# Calculated distance to the site's neighbours, substitution energy and gap between filled and empty levels of vanadium-doped crystals

The distance to the site's neighbours, substitution energy and gap between filled and empty levels reported here for 9 vanadium-doped crystals are calculated values. I obtained them with r2SCAN, as implemented in the unnamed plane-wave code, and list them in the table.

<table>
<tr><th>crystal</th><th>crystal structure</th><th>defect</th><th>mean distance to neighbours (Å)</th><th>substitution energy (eV)</th><th>gap between filled and empty levels (eV)</th></tr>
<tr><td>GeSnO4</td><td>Cmmm</td><td>V-doped, cell of 24 atoms</td><td>1.9456</td><td>-2.6</td><td>1.2</td></tr>
<tr><td>ZnAg2GeTe4</td><td>I-4</td><td>V-doped, cell of 32 atoms</td><td>2.5931</td><td>-0.2</td><td>0.0</td></tr>
<tr><td>PbTe</td><td>rock salt</td><td>V-doped, cell of 32 atoms</td><td>3.0131</td><td>0.6</td><td>0.8</td></tr>
<tr><td>MgSiN2</td><td>Pna2_1</td><td>V-doped, cell of 32 atoms</td><td>1.8684</td><td>1.6</td><td>0.8</td></tr>
<tr><td>La2Ti2O7</td><td>Cmc2_1</td><td>V-doped, cell of 44 atoms</td><td>1.9093</td><td>2.1</td><td>1.1</td></tr>
<tr><td>MgZnW2O8</td><td>P2</td><td>V-doped, cell of 48 atoms</td><td>1.9210</td><td>2.2</td><td>0.0</td></tr>
<tr><td>ZrTiO4</td><td>C2/m</td><td>V-doped, cell of 36 atoms</td><td>1.9218</td><td>2.2</td><td>1.3</td></tr>
<tr><td>BaSr2Ti3O9</td><td>P-3m1</td><td>V-doped, cell of 45 atoms</td><td>1.9323</td><td>2.4</td><td>0.0</td></tr>
<tr><td>BaZrO3</td><td>I4/mcm</td><td>V-doped, cell of 40 atoms</td><td>1.9930</td><td>3.5</td><td>1.0</td></tr>
</table>

The calculated substitution energy is lowest for V-doped GeSnO4, with -2.6 eV, and highest for V-doped BaZrO3, with 3.5 eV. I see no systematic connection between the distance to the site's neighbours and the substitution energy in these data.

The defects considered here carry no charge. Their energies are referenced to the pure elements, with which atoms are exchanged.